Exercise: minimum direct gap and effective electron mass for a set of crystals of space group Pmm2

The values in the table were not taken from experiment but calculated with optB88-vdW in CP2K: they gave the minimum direct gap and effective electron mass of 6 crystals of space group Pmm2. We took the crystal structures as previously relaxed with r2SCAN. Unlike the other columns, the mean atomic mass was not calculated but taken from the chemical formula.

<table>
<tr><th>crystal</th><th>mean atomic mass (u)</th><th>minimum direct gap (eV)</th><th>electron mass (mₑ)</th></tr>
<tr><td>Cs2Ba2Br3Cl3</td><td>88.7</td><td>4.02</td><td>0.433</td></tr>
<tr><td>Cs2Sn2Br3Cl3</td><td>84.9</td><td>1.00</td><td>0.236</td></tr>
<tr><td>Cs2Cd2Br3Cl3</td><td>83.7</td><td>1.04</td><td>0.190</td></tr>
<tr><td>SrCaAsI</td><td>82.4</td><td>1.01</td><td>0.268</td></tr>
<tr><td>Cs2Ca2Br3Cl3</td><td>69.2</td><td>4.63</td><td>0.359</td></tr>
<tr><td>AlGa5As4P2</td><td>61.4</td><td>0.96</td><td>0.064</td></tr>
</table>

The table showed a tendency for the minimum direct gap to be larger in crystals whose effective electron mass was larger. Comparing Cs2Ba2Br3Cl3 with Cs2Ca2Br3Cl3 gave a counterexample. The effective electron mass of Cs2Ba2Br3Cl3, 0.433 mₑ, was larger than that of Cs2Ca2Br3Cl3, 0.359 mₑ, whereas its minimum direct gap, 4.02 eV, was smaller than the 4.63 eV found for Cs2Ca2Br3Cl3. In this set, the minimum direct gap ranged from 0.96 eV for AlGa5As4P2 to 4.63 eV for Cs2Ca2Br3Cl3.